Below are 6 crystals of space group P-3m1 that contain carbon. Their band gap and effective electron mass were calculated using PBEsol as implemented in GPAW 26.7.0.

\begin{tabular}{lrr}
\hline
crystal & band gap (eV) & electron mass (mₑ) \\
\hline
Na4PdPtC4 & 0.480 & 0.173 \\
Na2PdC2 & 0.726 & 0.209 \\
K4PdPtC4 & 1.119 & 0.309 \\
Rb4PdPtC4 & 1.298 & 0.351 \\
MgAl2C2 & 1.645 & 0.360 \\
Cs4AuRhC4 & 0.858 & 0.440 \\
\hline
\end{tabular}

The band gap generally follows the effective electron mass: where one is larger, the other is usually larger. The tendency does not hold for Cs4AuRhC4 against Rb4PdPtC4: the effective electron mass is larger for Cs4AuRhC4 (0.440 mₑ against 0.351 mₑ), whereas its band gap is smaller (0.858 eV against 1.298 eV).